# Crystals that contain platinum: formation energy, longitudinal speed of sound, effective electron mass and Debye temperature

Please find below the formation energy, longitudinal speed of sound, effective electron mass and Debye temperature of 9 crystals that contain platinum, which I calculated with PBEsol in VASP.

```
crystal	structure	formation energy (eV/atom)	longitudinal speed of sound (km/s)	electron mass (mₑ)	elastic Debye temperature (K)
K2PtI4	P4/mmm	-1.05	1.942	0.546	104
K2PtI2Br2	Cmmm	-1.14	2.048	0.492	116
Li2PtH4	I4/mmm	-0.45	3.221	0.351	272
Pt2GeCO2	Pc	-0.42	3.881	0.402	291
NbTlPt	half-Heusler	-0.13	4.198	0.152	248
Ti4PdPt3Ge4	P-43m	-0.84	5.102	0.542	331
Ti4Pt4SiGe3	P-43m	-0.92	5.143	0.554	338
RbKPtCl6	F-43m	-1.29	2.626	0.658	165
CsKPt4Se6	R3m	-0.63	2.461	0.354	150
```

The longitudinal speed of sound and the Debye temperature tend to rise together: crystals with a higher longitudinal speed of sound mostly show a higher Debye temperature. This does not hold for NbTlPt and Li2PtH4. The longitudinal speed of sound of NbTlPt is higher, at 4.198 km/s against 3.221 km/s, but its Debye temperature is lower, at 248 K against 272 K. Of the crystals in the table, Ti4Pt4SiGe3 has the highest Debye temperature, at 338 K, and K2PtI4 has the lowest Debye temperature, at 104 K.